**Defect formation energy, maximum shift of a host atom and density of states near the Fermi level for a set of point defects in crystals that contain niobium**

With r2SCAN in the unnamed plane-wave code, the defect formation energy, maximum shift of a host atom and density of states near the Fermi level were calculated for 17 point defects in crystals that contain niobium. The table collects the results.

<table>
<tr><th>crystal</th><th>crystal structure</th><th>defect</th><th>defect formation energy (eV)</th><th>max. shift of a host atom (Å)</th><th>DOS within 0.4 eV of the Fermi level (states/eV per atom)</th></tr>
<tr><td>Nb8As3P5</td><td>Cm</td><td>As interstitial, cell of 33 atoms</td><td>4.41</td><td>1.931</td><td>0.376</td></tr>
<tr><td>TaNbP2</td><td>Cm</td><td>Ta interstitial, cell of 37 atoms</td><td>6.23</td><td>1.600</td><td>0.314</td></tr>
<tr><td>NbWTe4</td><td>–</td><td>Nb-on-Te antisite (next to 2 Nb and 1 W), sheet, cell of 36 atoms</td><td>2.35</td><td>0.302</td><td>0.430</td></tr>
<tr><td>NbPS</td><td>Immm</td><td>S-on-Nb antisite, cell of 30 atoms</td><td>4.68</td><td>0.207</td><td>0.332</td></tr>
<tr><td>Nb5C2N3</td><td>Cm</td><td>Nb vacancy (site 5 of 5), cell of 29 atoms</td><td>3.92</td><td>0.198</td><td>0.384</td></tr>
<tr><td>NbS2</td><td>–</td><td>Nb-on-S antisite, sheet, cell of 36 atoms</td><td>6.31</td><td>0.180</td><td>0.567</td></tr>
<tr><td>NbN</td><td>WC type</td><td>Nb vacancy, −0.8% biaxial strain in the (0001) plane, cell of 35 atoms</td><td>1.12</td><td>0.161</td><td>0.178</td></tr>
<tr><td>NbAl6W</td><td>P4/mmm</td><td>Nb-on-Al antisite (next to 8 Al, 2 Nb and 2 W), cell of 32 atoms</td><td>1.10</td><td>0.137</td><td>0.364</td></tr>
<tr><td>TaNb3AsP3</td><td>Cm</td><td>P-on-Nb antisite (site 1 of 3), cell of 24 atoms</td><td>4.36</td><td>0.113</td><td>0.364</td></tr>
<tr><td>Nb2MoN3</td><td>Cmcm</td><td>Nb vacancy, cell of 35 atoms</td><td>0.61</td><td>0.112</td><td>0.212</td></tr>
<tr><td>ZrTiNbN3</td><td>Imm2</td><td>Zr-on-Nb antisite, cell of 30 atoms</td><td>-1.52</td><td>0.101</td><td>0.376</td></tr>
<tr><td>MgNbPt2</td><td>P4/mmm</td><td>Nb-on-Mg antisite, cell of 32 atoms</td><td>1.62</td><td>0.055</td><td>0.519</td></tr>
<tr><td>TiNbSi4</td><td>F222</td><td>Ti-on-Nb antisite, cell of 36 atoms</td><td>-0.01</td><td>0.046</td><td>0.265</td></tr>
<tr><td>NbWMo</td><td>P3m1</td><td>Mo-on-Nb antisite, cell of 27 atoms</td><td>0.09</td><td>0.027</td><td>0.453</td></tr>
<tr><td>Ta5NbN6</td><td>Pm</td><td>Nb-on-Ta antisite (site 5 of 5), cell of 24 atoms</td><td>0.02</td><td>0.018</td><td>0.104</td></tr>
<tr><td>TiTa2NbC4</td><td>R3m</td><td>Nb-on-Ta antisite (site 2 of 2), cell of 32 atoms</td><td>0.14</td><td>0.014</td><td>0.311</td></tr>
<tr><td>NbCuPd6</td><td>P4/mmm</td><td>Cu-on-Nb antisite, cell of 32 atoms</td><td>2.06</td><td>0.013</td><td>0.838</td></tr>
</table>

Across the table, a larger maximum shift of a host atom is mostly found in crystals whose defect formation energy is higher. For the Cu-on-Nb antisite in NbCuPd6 and the Zr-on-Nb antisite in ZrTiNbN3 the tendency is reversed: defect formation energy 2.06 eV against -1.52 eV, maximum shift of a host atom 0.013 Å against 0.101 Å, so the Cu-on-Nb antisite in NbCuPd6 has the higher defect formation energy but the smaller maximum shift of a host atom. The largest maximum shift of a host atom in the table belongs to the As interstitial in Nb8As3P5, at 1.931 Å, and the smallest to the Cu-on-Nb antisite in NbCuPd6, at 0.013 Å. With defect formation energy values of 4.41 eV and 4.36 eV, the As interstitial in Nb8As3P5 and the P-on-Nb antisite in TaNb3AsP3 are almost alike in this respect. Their maximum shift of a host atom, however, differs clearly, at 1.931 Å and 0.113 Å.